## Computed mean nearest-neighbour distance, elastic constant C11 and elastic constant C12 of crystals of space group I-42d

The table holds calculated mean nearest-neighbour distance, elastic constant C11 and elastic constant C12. It covers 13 crystals of space group I-42d. The method is MACE-MPA-0, and the program is MACE 0.3.16.

```
crystal  mean nearest-neighbour distance (Å)  C11 (GPa)  C12 (GPa)
B2TeC                                  1.872      293.6      97.59
Cd2GeO4                                1.914       97.2      70.91
MgGeN2                                 1.945      221.9     106.43
TiZnN2                                 1.968      177.2     125.43
GaAgO2                                 2.010      110.9     102.47
LiBS2                                  2.066      140.9      44.38
Si2SnC                                 2.117      104.8      87.37
GeS2                                   2.253       43.1       0.37
Ga2GeS                                 2.439       87.0      48.59
CuSnAs2                                2.461       77.2      51.04
CdGeAs2                                2.532       78.6      51.13
ZnCdTe2                                2.738       52.5      33.94
MgCdTe2                                2.836       42.1      27.95
```

The mean nearest-neighbour distance ranges from 1.872 Å for B2TeC to 2.836 Å for MgCdTe2. The elastic constants C11 mostly run against the mean nearest-neighbour distances. A crystal with a larger mean nearest-neighbour distance usually has a lower elastic constant C11. LiBS2 and Cd2GeO4 are one exception to this. The mean nearest-neighbour distance of LiBS2 is larger (2.066 Å against 1.914 Å). Its elastic constant C11 is higher (140.9 GPa against 97.2 GPa). Cd2GeO4 and MgGeN2 share almost the same mean nearest-neighbour distance: 1.914 Å against 1.945 Å. Their elastic constant C11 differs clearly: 97.2 GPa against 221.9 GPa.